**Films with (010) faces compared by ionisation energy, electron affinity and mean nearest-neighbour distance**

Collected here are 7 films with (010) faces together with their ionisation energy, electron affinity and mean nearest-neighbour distance, as calculated in VASP 6.6.1 with PBEsol.

| crystal | crystal structure | film | ionisation energy (eV) | electron affinity (eV) | mean nearest-neighbour distance (Å) |
|---|---|---|---|---|---|
| Li4BrCl3(010) | C2/m | 9.1 Å | 6.40 | 1.66 | 2.439 |
| Al3Ga2AsP4(010) | Cm | 3.9 Å | 5.78 | 3.84 | 2.304 |
| ScInN2(010) | Pmc2_1 | 18.3 Å | 5.29 | 4.08 | 2.086 |
| GaIn2As2P(010) | Imm2 | 6.2 Å | 4.88 | 4.78 | 2.517 |
| Al2GaSb3(010) | Cm | 13.0 Å | 4.74 | 4.21 | 2.649 |
| Ga3SbAsP(010) | Imm2 | 8.1 Å | 4.66 | 4.08 | 2.429 |
| In3Sb2As(010) | Imm2 | 20.3 Å | 4.56 | 4.43 | 2.701 |

At 6.40 eV, the ionisation energy of Li4BrCl3(010) is the highest in the table. At the other end stands In3Sb2As(010), whose ionisation energy of 4.56 eV is the lowest. The ionisation energy and the electron affinity largely run against each other: a higher ionisation energy usually comes with a smaller electron affinity. Not every pair fits, however. Compared with Ga3SbAsP(010), GaIn2As2P(010) has the higher ionisation energy, 4.88 eV against 4.66 eV, and still its electron affinity of 4.78 eV is larger than the 4.08 eV of Ga3SbAsP(010). A mean ionisation energy of 4.65 eV belongs to the 3 crystals that contain antimony, and one of 5.59 eV to all the others.